### Calculated values of density of states near the Fermi level and work function for films that contain aluminium

Using VASP, LDA calculations were carried out for 9 films that contain aluminium. The table holds their calculated density of states near the Fermi level and work function. The crystal structures had been relaxed with r2SCAN before these calculations.

```
crystal,crystal structure,film,DOS within 0.2 eV of the Fermi level (states/eV per atom),work function (eV)
AlCu3(100),Pmmn,8.3 Å,0.391,5.06
TaNb2Al9(001),Immm,17.2 Å,0.346,4.51
AlCuAg(100),I4mm,7.8 Å,0.300,4.38
AlB2(10-11),P6/mmm,10.2 Å,0.100,4.50
HfAl2(10-10),P6_3/mmc,13.5 Å,0.463,4.09
SrAl4(100),I4/mmm,11.0 Å,0.408,3.83
Th2Al(101),I4/mcm,13.5 Å,1.225,3.45
Nb2Al3Cu(10-10),P6_3/mmc,13.3 Å,0.530,4.38
Sc3Al(0001),P6_3/mmc,9.9 Å,1.714,3.88
```

Crystals with a larger work function mostly had a lower density of states near the Fermi level. AlCu3(100) and AlCuAg(100) went against this tendency. AlCu3(100) had the larger work function (5.06 eV against 4.38 eV), yet its density of states near the Fermi level (0.391 states/eV per atom) was higher than that of AlCuAg(100) (0.300 states/eV per atom). Of all entries, Sc3Al(0001) gave the highest density of states near the Fermi level (1.714 states/eV per atom) and AlB2(10-11) the lowest (0.100 states/eV per atom).